The table lists the maximum shift of a host atom and outward shift of the neighbours of 12 titanium vacancies in crystals that contain nitrogen, calculated with MACE-MPA-0 in MACE.

| crystal | crystal structure | defect | max. shift of a host atom (Å) | mean outward shift of neighbours (Å) |
|---|---|---|---|---|
| Hf3TiN4 | Pm-3m | Ti vacancy, cell of 31 atoms | 0.078 | 0.08 |
| TiN | rock salt | Ti vacancy, cell of 31 atoms | 0.051 | 0.04 |
| Ti4C3N | R-3m | Ti vacancy (next to 3 C and 3 N), cell of 31 atoms | 0.086 | 0.08 |
| Ti3CN2 | P2_1/m | Ti vacancy (next to 2 C and 4 N), cell of 23 atoms | 0.078 | 0.07 |
| Ti6CN5 | P2/m | Ti vacancy (site 3 of 4), cell of 23 atoms | 0.083 | 0.05 |
| ZrTi2N3 | P2/m | Ti vacancy (site 3 of 3), cell of 23 atoms | 0.118 | 0.08 |
| ZrTi5N6 | C2/m | Ti vacancy (site 2 of 3), cell of 35 atoms | 0.141 | 0.07 |
| Hf2Ti3C2N3 | R3m | Ti vacancy (site 3 of 3), cell of 39 atoms | 0.105 | 0.09 |
| HfTiN2 | C2 | Ti vacancy (site 1 of 3), cell of 35 atoms | 0.093 | 0.08 |
| ZrTiCN | R3m | Ti vacancy, cell of 27 atoms | 0.152 | 0.14 |
| Ti2CN | P4/mmm | Ti vacancy (next to 4 C and 2 N), cell of 31 atoms | 0.055 | 0.05 |
| HfTi5N6 | P2/m | Ti vacancy (site 3 of 3), cell of 23 atoms | 0.089 | 0.07 |

The Ti vacancy in ZrTiCN has the largest maximum shift of a host atom in the set, 0.152 Å, while the Ti vacancy in TiN has the smallest maximum shift of a host atom, 0.051 Å. As a tendency, the maximum shift of a host atom increases with the outward shift of the neighbours.

The Ti vacancy in Hf3TiN4 and the Ti vacancy in ZrTi5N6 are one exception to this tendency: the Ti vacancy in Hf3TiN4 has the larger outward shift of the neighbours (0.08 Å against 0.07 Å), yet its maximum shift of a host atom is smaller (0.078 Å against 0.141 Å). Crystals that contain zirconium, 3 in number, have a mean maximum shift of a host atom of 0.137 Å, while the rest average 0.080 Å.